For 8 crystals of the CsCl type that contain nickel, the table gives the densities of states near the Fermi level. These are calculated values, obtained with PBEsol in FLEUR. The crystal structures were relaxed beforehand with PBE. Only the mean atomic mass is not a calculated result. It is obtained from the chemical formula.

| crystal | mean atomic mass (u) | DOS within 0.2 eV of the Fermi level (states/eV per atom) |
|---|---|---|
| FeNi | 57.3 | 1.64 |
| TiNi | 53.3 | 1.39 |
| MnNi | 56.8 | 0.76 |
| MgNi | 41.5 | 0.65 |
| ZnNi | 62.0 | 0.60 |
| GaNi | 64.2 | 0.46 |
| AlNi | 42.8 | 0.43 |
| NiSi | 43.4 | 0.31 |

The density of states near the Fermi level is highest for FeNi, with 1.64 states/eV per atom, and lowest for NiSi, with 0.31 states/eV per atom. Sorting the crystals by mean atomic mass does not put them in any recognizable order of density of states near the Fermi level. For FeNi and MnNi, the mean atomic mass hardly differs (57.3 u against 56.8 u), whereas the density of states near the Fermi level does (1.64 states/eV per atom against 0.76 states/eV per atom).